Calculated Poisson's ratio and volume per atom of elemental crystals

We report here the Poisson's ratio and volume per atom of 12 elemental crystals, each calculated with rev-vdW-DF2 in CP2K.

| crystal | structure | Poisson's ratio | volume per atom (Å³) |
|---|---|---|---|
| Nb | bcc | 0.4306 | 18.022 |
| Ti | fcc | 0.3618 | 17.025 |
| Ta | bcc | 0.3506 | 17.983 |
| Cu | fcc | 0.3431 | 11.930 |
| Li | bcc | 0.3297 | 20.849 |
| Hf | fcc | 0.2991 | 22.190 |
| Sr | hcp | 0.2638 | 55.367 |
| Sr | fcc | 0.2545 | 54.405 |
| Ge | diamond | 0.2073 | 24.089 |
| Si | diamond | 0.2056 | 20.320 |
| C | diamond | 0.0694 | 5.717 |
| C | Ia-3 | 0.0390 | 5.646 |

The Poisson's ratio ranges from 0.0390 for C (Ia-3) to 0.4306 for Nb. Within this set, the Poisson's ratio shows no evident dependence on the volume per atom.